Work function and mean nearest-neighbour distance for a set of films that contain oxygen

This file holds work function and mean nearest-neighbour distance for 11 films that contain oxygen. The values come from PBEsol calculations run in VASP 6.6.1.

| crystal | crystal structure | film | work function (eV) | mean nearest-neighbour distance (Å) |
|---|---|---|---|---|
| LiCoO2(11-20) | R-3m | 4.2 Å | 4.409 | 1.8681 |
| TiIrO4(100) | Cmmm | 12.8 Å | 5.939 | 1.9207 |
| OsO2(100) | rutile | 11.2 Å | 5.434 | 1.9428 |
| TiTaO4(010) | Cmmm | 13.5 Å | 4.316 | 1.9603 |
| Hf3W3Se2O10(010) | – | 10 Å, Se at the surface | 4.056 | 2.0573 |
| AgO(101) | P4_2/mmc | 11.1 Å | 5.533 | 2.0653 |
| Fe2CoO3(001) | – | 13 Å, Fe at the surface | 4.040 | 2.0705 |
| Sc2CO(10-10) | R-3m | 5.6 Å | 3.742 | 2.0814 |
| Sn4SeO7(100) | – | 11 Å, Se at the surface | 5.342 | 2.1133 |
| Ba2RuO4(001) | I4/mmm | 20.0 Å | 2.071 | 2.1978 |
| Ca4SbPO(100) | I4mm | 6.8 Å | 3.392 | 2.5229 |

Ca4SbPO(100) has the largest mean nearest-neighbour distance in the table, 2.5229 Å. LiCoO2(11-20) has the smallest mean nearest-neighbour distance, 1.8681 Å. The table shows a trend. Where the work function is larger, the mean nearest-neighbour distance is mostly smaller.

One exception is AgO(101). It has a larger work function than LiCoO2(11-20) (5.533 eV against 4.409 eV), but its mean nearest-neighbour distance is larger (2.0653 Å against 1.8681 Å). Sn4SeO7(100) and Hf3W3Se2O10(010) also break the trend. Work function: 5.342 eV for Sn4SeO7(100), 4.056 eV for Hf3W3Se2O10(010). Mean nearest-neighbour distance: 2.1133 Å for Sn4SeO7(100), 2.0573 Å for Hf3W3Se2O10(010). So Sn4SeO7(100) has the larger work function but the larger mean nearest-neighbour distance.